**Crystals that contain sulfur: elastic constant C13, effective electron mass and Poisson's ratio**

This table contains calculated values of elastic constant C13, effective electron mass and Poisson's ratio for 8 crystals that contain sulfur. The calculations used PBE and were carried out in the unnamed plane-wave code.

```
crystal,C13 (GPa),electron mass (mₑ),Poisson's ratio
ZnPbSeS (R3m),23,0.29,0.3361
GaCd2CuS4 (I-42m),53,0.10,0.3300
Mg3Zn3TeSe3S2 (P31m),32,0.14,0.3262
Zn3TeS2 (I-4m2),46,0.13,0.2917
K3SI (R3),9,0.38,0.2866
ZnBe3Se3S (R3m),36,0.42,0.2412
Sn4SeS7 (R3m),17,0.43,0.2328
Zr4SeS7 (R3m),18,0.29,0.2254
```

In general, where the elastic constant C13 is higher, the effective electron mass is smaller. Compare ZnBe3Se3S (elastic constant C13 36 GPa, effective electron mass 0.42 mₑ) with Zr4SeS7 (elastic constant C13 18 GPa, effective electron mass 0.29 mₑ). Here the crystal with the higher elastic constant C13 has the larger effective electron mass. The highest elastic constant C13 in the table belongs to GaCd2CuS4 (53 GPa), the lowest to K3SI (9 GPa).